**Crystals of space group P-6m2 compared by elastic constant C11 and elastic constant C12**

This entry covers 15 crystals of space group P-6m2. Their elastic constant C11 and elastic constant C12 come from PET-OMat-S calculations run in UPET. Unlike the other columns, the mean atomic mass is not computed but simply read off from the formula.

| crystal | C11 (GPa) | C12 (GPa) | mean atomic mass (u) |
|---|---|---|---|
| KGeAsCl2 | 26 | 20.9 | 51.51 |
| Pb3Te2Se | 50 | 32.7 | 159.30 |
| RbTiPBr2 | 47 | 41.1 | 64.82 |
| Lu2AlAs3 | 120 | 42.7 | 100.28 |
| Sc2AlSb3 | 77 | 43.1 | 80.36 |
| Sr2AgAuP2 | 132 | 50.2 | 90.34 |
| ScVAlC | 202 | 67.0 | 33.72 |
| ZrTiAs2 | 173 | 71.5 | 72.23 |
| CuPd2Sn | 108 | 116.0 | 98.77 |
| InNi4 | 165 | 122.3 | 69.92 |
| MgZrCu2O4 | 150 | 130.3 | 38.33 |
| Co3Pd | 302 | 135.6 | 70.80 |
| CoNiRu2 | 395 | 157.4 | 79.94 |
| Nb3AlN4 | 538 | 168.2 | 45.22 |
| TaSiC2 | 282 | 253.3 | 58.26 |

As a rule, the elastic constant C11 and the elastic constant C12 go up together here, though not in every case. ScVAlC and MgZrCu2O4 go against this: ScVAlC has an elastic constant C11 of 202 GPa and MgZrCu2O4 one of 150 GPa, but the elastic constant C12 is 67.0 GPa for ScVAlC and 130.3 GPa for MgZrCu2O4, so that of ScVAlC is lower. Of all the crystals listed, TaSiC2 comes out with the highest elastic constant C12 (253.3 GPa), while KGeAsCl2 has the lowest (20.9 GPa).